We report the distance to the site's neighbours and change in volume per atom of 10 point defects in crystals that contain aluminium. The values were obtained from HSEsol calculations in the unnamed plane-wave code.

| crystal | crystal structure | defect | mean distance to neighbours (Å) | change in volume (%) |
|---|---|---|---|---|
| Nb2AlMo2C3 | P6_3/mmc | 25% W | 2.0669 | 0.069 |
| AlRu | CsCl type | Cu-doped, cell of 32 atoms | 2.5269 | -0.366 |
| Al3Rh2Ru | P4/mmm | Zn-doped, cell of 24 atoms | 2.5695 | 0.031 |
| Mg2AlAgS4 | I-42m | Ca-doped, cell of 64 atoms | 2.6488 | 0.989 |
| AlPt3 | P4/mbm | 25% Zn | 2.6721 | 0.033 |
| AlPt | P2_13 | 12.5% Mn | 2.7150 | 1.708 |
| TiAl3 | Cu3Au type | Ge-doped, cell of 32 atoms | 2.7788 | -0.095 |
| Al7AgPt5Ru2 | Cm | Ge-doped, cell of 45 atoms | 2.8224 | 0.002 |
| ZrAl2Ga | I4/mmm | Sn-doped, cell of 36 atoms | 2.9573 | 1.031 |
| Nb4Al3 | P6/mmm | Mo-doped, cell of 28 atoms | 3.0065 | -0.790 |

The change in volume per atom is largest for AlPt with 12.5% Mn and smallest for Mo-doped Nb4Al3. The distance to the site's neighbours does not follow the change in volume per atom in any clear way here.